Films with (100) faces: electron affinity and mean nearest-neighbour distance

Listed below are 18 films with (100) faces. Their electron affinity and mean nearest-neighbour distance were calculated in the unnamed code with PBEsol.

```
crystal           crystal structure    film  electron affinity (eV)  mean nearest-neighbour distance (Å)
In5As4P(100)                    I-4   4.8 Å                     4.3                               2.6037
In2BAs3(100)                   Imm2   9.8 Å                     4.2                               2.2516
CuBiS2(100)                    Pnma   9.2 Å                     4.0                               2.3564
Si2GeC(100)                  Pmn2_1   6.8 Å                     4.6                               1.9745
ZrTiO4(100)                   I-4m2   7.8 Å                     3.8                               1.9033
TiO2(100)                      Pbcn   4.5 Å                     4.8                               1.7834
Ga3As2P(100)                   Imm2   3.9 Å                     3.7                               2.3355
KAg2AsO4(100)                 I-42m   8.8 Å                     4.7                               1.9648
AlIn4As3P2(100)               I-4m2   6.3 Å                     4.7                               2.5321
Y2O3(100)                      C2/m   4.5 Å                     1.9                               2.1778
Cd2SeS(100)                  P4/nmm   8.0 Å                     4.6                               2.5563
Mg2SbN3(100)                 Cmc2_1   5.1 Å                     3.4                               1.9947
Mg2ZnCd2S5(100)                Imm2   6.0 Å                     3.8                               2.3879
Ag2SnSeS2(100)               Cmc2_1  18.3 Å                     4.7                               2.4366
Bi2SO2(100)                    Pnnm   5.7 Å                     4.1                               2.2871
WSiO4(100)                     Cmmm   6.4 Å                     4.8                               1.8262
Sr2Ca2BiSbO(100)               I4mm   9.5 Å                     2.6                               2.7058
ZnCd2S3(100)                     C2  12.0 Å                     4.3                               2.3691
```

Mean nearest-neighbour distance ranges from 1.7834 Å for TiO2(100) to 2.7058 Å for Sr2Ca2BiSbO(100). Between mean nearest-neighbour distance and electron affinity there is no clear trend in these data. The mean nearest-neighbour distance of Si2GeC(100) (1.9745 Å) is close to that of Mg2SbN3(100) (1.9947 Å), while their electron affinity differs clearly, 4.6 eV against 3.4 eV.